The values below are calculated, not measured. They give the formation energy, volume per atom and density of states near the Fermi level of 12 crystals that contain gold, from PBEsol runs in the unnamed plane-wave code. Note one point about the mean atomic mass. It is taken from the formula, not calculated.

| crystal | structure | mean atomic mass (u) | formation energy (eV/atom) | volume per atom (Å³) | DOS within 0.2 eV of the Fermi level (states/eV per atom) |
|---|---|---|---|---|---|
| AgAu2 | I4/mcm | 167 | 0.21 | 17.893 | 0.304 |
| Au2GeSbP | Amm2 | 124 | 0.18 | 22.036 | 0.384 |
| AuSi2Sb2 | C2/c | 99 | 0.12 | 22.409 | 0.285 |
| In3Ag3AuSb | Pmm2 | 123 | −0.01 | 21.055 | 0.354 |
| Ag8Au | I4/mmm | 118 | −0.02 | 16.681 | 0.250 |
| In2AuSb3 | P-3m1 | 132 | −0.03 | 25.988 | 0.540 |
| AuO | C2/c | 106 | −0.07 | 15.896 | 0.255 |
| Zn3Au | Fm-3m | 98 | −0.09 | 14.676 | 0.203 |
| CuAuSn | I4/mmm | 126 | −0.12 | 17.740 | 0.295 |
| InAu2Sn2Pb | R3m | 159 | −0.15 | 25.102 | 0.362 |
| ScZn2Au | Heusler | 93 | −0.49 | 15.747 | 0.305 |
| Mn2FeAuO6 | R3 | 46 | −1.19 | 10.284 | 0.342 |

Of all crystals here, In2AuSb3 has the largest volume per atom. Its value is 25.988 Å³. The smallest volume per atom belongs to Mn2FeAuO6, with 10.284 Å³. The volume per atom and the mean atomic mass tend to rise together. A larger volume per atom usually comes with a higher mean atomic mass. Among the departures from this tendency is AuSi2Sb2. Its volume per atom of 22.409 Å³ exceeds the 17.740 Å³ of CuAuSn, whereas its mean atomic mass (99 u) is lower than the 126 u found for CuAuSn. Group the crystals that contain indium. There are 3 of them, with a mean volume per atom of 24.048 Å³. The others average 17.040 Å³.